The table holds outward shift of the neighbours, maximum shift of a host atom and defect formation energy for 11 point defects in crystals that contain aluminium. The values come from PET-OMat-S calculations run in UPET.

| crystal | crystal structure | defect | mean outward shift of neighbours (Å) | max. shift of a host atom (Å) | defect formation energy (eV) |
|---|---|---|---|---|---|
| AlInSbAs | Pmm2 | In vacancy, cell of 31 atoms | −0.37 | 0.578 | 2.254 |
| TiAlRu2 | P4/mmm | Ru-on-Al antisite, cell of 32 atoms | 0.00 | 0.039 | 2.403 |
| Ta3Al5 | Pmmm | Al vacancy (site 3 of 4), cell of 31 atoms | −0.03 | 0.079 | 1.362 |
| Al6PN5 | Cm | Al vacancy (site 1 of 6), cell of 35 atoms | 0.03 | 2.494 | 1.702 |
| AlIn2AsP2 | P3m1 | As vacancy, cell of 23 atoms | −0.17 | 0.313 | 1.812 |
| Al4As3P | Amm2 | P-on-As antisite (site 2 of 2), cell of 64 atoms | −0.07 | 0.069 | −0.297 |
| Al6GaP7 | R3m | Al-on-P antisite (site 7 of 7), cell of 42 atoms | 0.19 | 0.249 | 4.048 |
| LaScAl2O6 | Imm2 | Sc-on-La antisite, cell of 40 atoms | −0.21 | 0.368 | 0.763 |
| AlGa3AsP3 | R3m | Ga vacancy (site 3 of 3), cell of 31 atoms | −0.07 | 0.172 | 4.066 |
| AlGa4InAs6 | P3m1 | As vacancy (site 1 of 6), cell of 35 atoms | −0.19 | 0.194 | 2.969 |
| GaAlN2 | P3m1 | Al vacancy (site 1 of 2), cell of 31 atoms | 0.21 | 0.226 | 8.659 |

Of all entries, the Al vacancy in Al6PN5 has the largest maximum shift of a host atom, at 2.494 Å, and the Ru-on-Al antisite in TiAlRu2 the smallest, at 0.039 Å. No clear link between outward shift of the neighbours and maximum shift of a host atom appears here. Only neutral defects are considered, and atoms are taken from or given to the pure elements.